The table below gives the defect formation energy, maximum shift of a host atom and outward shift of the neighbours for 6 point defects in crystals that contain titanium. All values were obtained from PET-OMat-S calculations carried out in UPET.

| crystal | crystal structure | defect | defect formation energy (eV) | max. shift of a host atom (Å) | mean outward shift of neighbours (Å) |
|---|---|---|---|---|---|
| Ti3CN2 | P-3m1 | C-on-N antisite, cell of 24 atoms | 1.678 | 0.02 | 0.0 |
| Ti3Se4 | P6_3/m | Ti vacancy, cell of 27 atoms | 2.324 | 0.08 | 0.0 |
| TiMoN2 | P-6m2 | N vacancy, cell of 35 atoms | 2.684 | 0.03 | 0.0 |
| Ti4As3 | I-43d | As vacancy, cell of 27 atoms | 2.878 | 0.13 | 0.1 |
| ZrTiN2 | P4/mmm | Zr vacancy, cell of 31 atoms | 3.543 | 0.12 | 0.0 |
| Mg2TiSnO6 | R3 | Sn vacancy, cell of 39 atoms | 9.120 | 0.34 | 0.2 |

The largest maximum shift of a host atom in the table belongs to the Sn vacancy in Mg2TiSnO6 (0.34 Å) and the smallest maximum shift of a host atom to the C-on-N antisite in Ti3CN2 (0.02 Å). A larger maximum shift of a host atom is, for most of the crystals, accompanied by a higher defect formation energy. For the Ti vacancy in Ti3Se4 and the N vacancy in TiMoN2 the trend is reversed: the Ti vacancy in Ti3Se4 has the larger maximum shift of a host atom of the two (0.08 Å against 0.03 Å), while its defect formation energy is lower (2.324 eV against 2.684 eV). The mean maximum shift of a host atom is 0.06 Å among the 3 crystals that contain nitrogen and 0.18 Å among the remaining ones. All defects considered are neutral, with energies given for atoms exchanged with the pure elements.